## Crystals that contain gallium: minimum direct gaps

We look at 12 crystals that contain gallium. The table gives their minimum direct gaps. The values were calculated in GPAW with HSE06@PBE. Before these calculations, the structures had been relaxed with PBEsol. The mean atomic mass is not a calculated result. It follows from the formula.

<table>
<tr><th>crystal</th><th>minimum direct gap (eV)</th><th>mean atomic mass (u)</th></tr>
<tr><td>Al2GaSb3 (I-4m2)</td><td>1.31</td><td>81.5</td></tr>
<tr><td>Zn2GaInO5 (P6_3/mmc)</td><td>3.09</td><td>43.9</td></tr>
<tr><td>Al4Ga3InN8 (Pm)</td><td>3.45</td><td>34.0</td></tr>
<tr><td>Al3GaO6 (Pm)</td><td>5.10</td><td>24.7</td></tr>
<tr><td>Ga2O3 (R3m)</td><td>3.54</td><td>37.5</td></tr>
<tr><td>Ga2AsP (C2/m)</td><td>1.32</td><td>61.3</td></tr>
<tr><td>NbGaC2 (P6_3mc)</td><td>1.38</td><td>46.7</td></tr>
<tr><td>Al2GaIn2P5 (Cm)</td><td>2.48</td><td>50.8</td></tr>
<tr><td>Al4Ga4SbAs7 (Pm)</td><td>1.16</td><td>64.6</td></tr>
<tr><td>Ga2InN3 (I-4m2)</td><td>1.79</td><td>49.4</td></tr>
<tr><td>Al2Ga2AsP3 (Pm)</td><td>2.14</td><td>45.2</td></tr>
<tr><td>GaInBi2S6 (P-6m2)</td><td>1.52</td><td>79.5</td></tr>
</table>

As a rule, the mean atomic mass is lower in the crystals whose minimum direct gap is larger. The rule is not strict. Compare Al2GaIn2P5 and NbGaC2. The minimum direct gap is larger for Al2GaIn2P5, 2.48 eV against 1.38 eV. Still, the mean atomic mass of Al2GaIn2P5 is higher, 50.8 u against 46.7 u.

On average, the minimum direct gap is 3.91 eV for the crystals that contain oxygen, of which there are 3. It is 1.84 eV for the rest. Of all the crystals, Al3GaO6 has the largest minimum direct gap. It is 5.10 eV. At the other end stands Al4Ga4SbAs7, with 1.16 eV.